We consider 13 crystals of space group Cmmm that contain sulfur. For each of them, transverse speed of sound, density and maximum zone-centre phonon frequency without LO shift were calculated with PET-OMat-S, using UPET 0.3.1.

```
crystal     transverse speed of sound (km/s)  density (g/cm³)  max. phonon at Γ, no LO shift (cm⁻¹)
Pb4TeSeS2                               1.72             7.60                                184.30
Cd3SnS4                                 2.27             5.55                                235.51
W2SO9                                   4.70             5.51                                895.53
ReW2S6O3                                3.47             4.82                                629.02
Mg3PbSe2S2                              2.62             4.75                                277.79
Ge4SeS3                                 2.71             4.65                                207.95
Ge3SnS4                                 2.70             4.52                                229.75
W2TeS6O3                                3.18             4.35                                616.46
MoSnS4                                  2.59             4.35                                338.21
TiRuS4                                  2.49             4.10                                406.18
RuSiS4                                  3.50             4.10                                432.07
VSnS4                                   2.93             3.92                                356.46
TiNbS4                                  2.69             3.67                                394.51
```

The transverse speed of sound ranges from 1.72 km/s for Pb4TeSeS2 to 4.70 km/s for W2SO9. So W2SO9 has the highest value, and Pb4TeSeS2 has the lowest. A tendency appears when we sort by the maximum zone-centre phonon frequency without LO shift. As the maximum zone-centre phonon frequency without LO shift becomes higher, the transverse speed of sound mostly becomes higher. TiRuS4 and Ge4SeS3 run against this tendency. Although TiRuS4 has the higher maximum zone-centre phonon frequency without LO shift (406.18 cm⁻¹, compared with 207.95 cm⁻¹ for Ge4SeS3), its transverse speed of sound of 2.49 km/s is lower than the 2.71 km/s of Ge4SeS3. The mean transverse speed of sound depends on the group. It is 3.78 km/s for the 3 crystals that contain oxygen. It is 2.62 km/s for those that do not.